Iodine-doped crystals that contain sulfur: maximum gap near the Fermi level, change in volume per atom and distance to the site's neighbours

For 11 iodine-doped crystals that contain sulfur, the maximum gap near the Fermi level, change in volume per atom and distance to the site's neighbours were calculated with r2SCAN, using VASP, and are collected in the table that follows.

```
crystal     crystal structure                     defect  max. gap near the Fermi level (eV)  change in volume (%)  mean distance to neighbours (Å)
MgCdS2                 P4/mmm  I-doped, cell of 32 atoms                               0.671                 3.399                             2.92
Zn2SeS                  P-4m2  I-doped, cell of 32 atoms                               2.077                 4.596                             2.81
CdS               zinc blende  I-doped, cell of 32 atoms                               1.475                 3.553                             3.00
CdHgS2                    R3m  I-doped, cell of 28 atoms                               0.603                 3.960                             3.06
AlGaTeS2                 Imm2  I-doped, cell of 30 atoms                               1.659                 1.903                             2.65
MgZn5Te3S3               P3m1  I-doped, cell of 36 atoms                               0.913                 3.491                             2.89
Mg2SeS                  P-4m2  I-doped, cell of 32 atoms                               3.159                 2.218                             2.95
In2S3                    R-3c  I-doped, cell of 30 atoms                               0.711                 4.634                             3.15
Pb4SeS3                  Pmmm  I-doped, cell of 32 atoms                               0.547                 1.905                             3.23
Zn3TeSeS                 P3m1  I-doped, cell of 36 atoms                               0.979                 3.268                             2.82
Cd2HgTe2S                P3m1  I-doped, cell of 24 atoms                               0.214                 1.876                             3.11
```

A general tendency may be observed here: the larger the distance to the site's neighbours, the smaller, as a rule, the maximum gap near the Fermi level. The tendency does not hold in every case. Compare I-doped Mg2SeS and I-doped Zn3TeSeS: the former has the larger distance to the site's neighbours (2.95 Å against 2.82 Å), but its maximum gap near the Fermi level is larger (3.159 eV against 0.979 eV).